Density of states near the Fermi level and work function of films with (110) faces

These are calculated values, not measured ones: density of states near the Fermi level and work function for 15 films with (110) faces, computed with r2SCAN using VASP 6.6.1. These runs start from structures that had already been relaxed with PBEsol.

```
crystal	crystal structure	film	DOS within 0.2 eV of the Fermi level (states/eV per atom)	work function (eV)
Ti2CN(110)	P4/mmm	6.4 Å	0.288	3.429
ZnCdPt2(110)	–	8 Å, Cd at the surface	0.317	4.563
CuAu2Sn(110)	P4mm	7.5 Å	0.343	4.619
Zr2HfN3(110)	I4/mmm	4.5 Å	0.446	2.531
TiAlCoRh(110)	P4mm	6.4 Å	0.466	4.724
TiVSi4(110)	F222	8.1 Å	0.583	4.135
FeSi2(110)	–	8 Å, Fe at the surface	0.669	4.850
AlFe3Co2(110)	P4/mmm	5.9 Å	0.723	4.760
FeNi(110)	P4/mmm	10.5 Å	0.767	4.581
Al2CoCu(110)	P4/mmm	4.0 Å	0.770	4.735
Co2Ni(110)	I4/mmm	8.6 Å	0.830	4.548
TiRh2W(110)	P4/mmm	7.9 Å	0.847	4.254
VIr(110)	P4/mmm	9.6 Å	1.064	4.769
PtRu2(110)	C2/m	10.4 Å	1.300	4.619
Cs2WCl6(110)	–	7 Å, Cl at the surface	1.526	4.196
```

Ti2CN(110) sits at the low end with a density of states near the Fermi level of 0.288 states/eV per atom, and Cs2WCl6(110) at the high end with 1.526 states/eV per atom. Sorting by work function does not put the density of states near the Fermi level in any recognizable order.